For 11 films that contain gallium, the table gives the ionisation energy and band gap. The values come from calculations with HSEsol, carried out in VASP. A separate relaxation with PBEsol supplied the crystal structures.

| crystal | crystal structure | film | ionisation energy (eV) | band gap (eV) |
|---|---|---|---|---|
| Ga2In2SbAsN2(11-20) | – | 7 Å, Sb at the surface | 4.8 | 0.4 |
| GaCuSe2(110) | I-42d | 7.9 Å | 5.9 | 2.1 |
| GaInAs2(11-20) | R3m | 8.3 Å | 5.4 | 1.7 |
| Ga3SbAs2(11-20) | P3m1 | 6.2 Å | 5.3 | 0.7 |
| GaInBP3(11-20) | P3m1 | 3.7 Å | 6.0 | 2.3 |
| AlGaPN(11-20) | P3m1 | 5.2 Å | 5.9 | 2.0 |
| GaB2As3(110) | Cmc2_1 | 16.1 Å | 5.2 | 1.4 |
| GaAs(110) | zinc blende | 16.1 Å | 5.4 | 1.5 |
| AlGaInAs3(11-20) | P3m1 | 6.2 Å | 5.6 | 0.9 |
| Ga2AsP(11-20) | R3m | 7.8 Å | 5.6 | 1.7 |
| GaAlAs2(11-20) | P3m1 | 10.0 Å | 5.7 | 1.9 |

On the whole, the crystals with the higher ionisation energy are also those with the larger band gap. One exception is AlGaInAs3(11-20). Its ionisation energy of 5.6 eV exceeds the 5.4 eV of GaInAs2(11-20), but its band gap (0.9 eV) is smaller than that of GaInAs2(11-20) (1.7 eV). For the 8 crystals that contain arsenic, the mean ionisation energy is 5.4 eV. It is 5.9 eV for all other crystals. The ionisation energy ranges from 4.8 eV for Ga2In2SbAsN2(11-20) to 6.0 eV for GaInBP3(11-20).